Here are 7 crystals of two elements. For each one we give the density of states near the Fermi level and formation energy, calculated with HSE06 in VASP 6.6.1.

| crystal | structure | DOS within 0.2 eV of the Fermi level (states/eV per atom) | formation energy (eV/atom) |
|---|---|---|---|
| Nb3Pt | Pm-3n | 0.84 | −0.514 |
| Al2Cu | I4/mmm | 0.27 | −0.089 |
| TiAl3 | I4/mmm | 0.29 | −0.445 |
| Zn3Sn | Cu3Au type | 0.34 | 0.142 |
| Al2Cu | I4/mcm | 0.27 | −0.150 |
| TaP | rock salt | 0.56 | −0.478 |
| Hf3Pt | Pm-3n | 0.69 | −0.579 |

The highest formation energy belongs to Zn3Sn (0.142 eV/atom). The lowest formation energy belongs to Hf3Pt (−0.579 eV/atom). Crystals with a higher formation energy tend to have a lower density of states near the Fermi level. Zn3Sn and Al2Cu (I4/mcm) break the pattern. Zn3Sn has the higher formation energy, at 0.142 eV/atom against −0.150 eV/atom. Its density of states near the Fermi level, 0.34 states/eV per atom, is higher than the 0.27 states/eV per atom of Al2Cu (I4/mcm).